## Sheets that contain germanium and their mean nearest-neighbour distance and band gap

We calculated the mean nearest-neighbour distance and band gap of 10 sheets that contain germanium with PBE, using Quantum ESPRESSO, and collected the results in the table.

```
crystal     mean nearest-neighbour distance (Å)  band gap (eV)
Ga2GeTe4                                   2.80          0.000
BaGeO2                                     2.05          2.070
GeSn3S4                                    2.52          1.556
Ge2SnSeS5                                  2.47          0.812
GeBi2S4                                    2.72          0.000
Ge3SnS4                                    2.44          1.644
VRhGe2Te6                                  2.62          0.000
VRhGeSnTe6                                 2.68          0.000
GeBiSbS4                                   2.56          1.014
GeSnS2                                     2.47          1.655
```

Averaged over the 3 crystals that contain tellurium, the band gap is 0.000 eV. The remaining crystals average 1.250 eV. Compare the band gap and mean nearest-neighbour distance columns: a larger band gap tends to go with a smaller mean nearest-neighbour distance. One pair that goes against it is GeSn3S4 (band gap 1.556 eV, mean nearest-neighbour distance 2.52 Å) and Ge2SnSeS5 (band gap 0.812 eV, mean nearest-neighbour distance 2.47 Å). GeSn3S4 has the larger band gap, yet its mean nearest-neighbour distance is larger.